## Computed ionisation energy, minimum direct gap and electron affinity for sheets that contain indium

We report here the ionisation energy, minimum direct gap and electron affinity of 11 sheets that contain indium, each calculated with HSE06 in VASP. Structural relaxation had been carried out beforehand with PBE+D3(BJ).

```
crystal	form	ionisation energy (eV)	minimum direct gap (eV)	electron affinity (eV)
InClO	single layer	8.724	4.4	4.6
InAgCl4	single layer	7.626	3.5	4.1
GaInSeS	single layer	6.388	2.3	4.1
InS	4 layers	6.376	2.0	4.4
InAgI4	single layer	6.298	1.9	4.7
InSe	turned 180°, Se over Se	6.188	2.0	4.2
InBiTeSe2	single layer	5.675	1.0	4.7
InTe	parallel, Te over Te	5.572	1.9	3.7
Ga5InTe6	single layer	5.353	2.0	3.3
GaInTe2	2 layers	5.274	1.5	3.8
InCuTe2	5 layers	4.779	0.9	3.9
```

A higher ionisation energy is, for most entries, accompanied by a larger minimum direct gap. Exceptions do occur. InAgI4 has a higher ionisation energy than Ga5InTe6 (6.298 eV against 5.353 eV), yet its minimum direct gap is smaller (1.9 eV against 2.0 eV). Of the crystals in the table, 5 contain tellurium. Their mean minimum direct gap is 1.5 eV, whereas that of the others is 2.7 eV. InClO shows the largest minimum direct gap in the set, 4.4 eV, and InCuTe2 the smallest, 0.9 eV.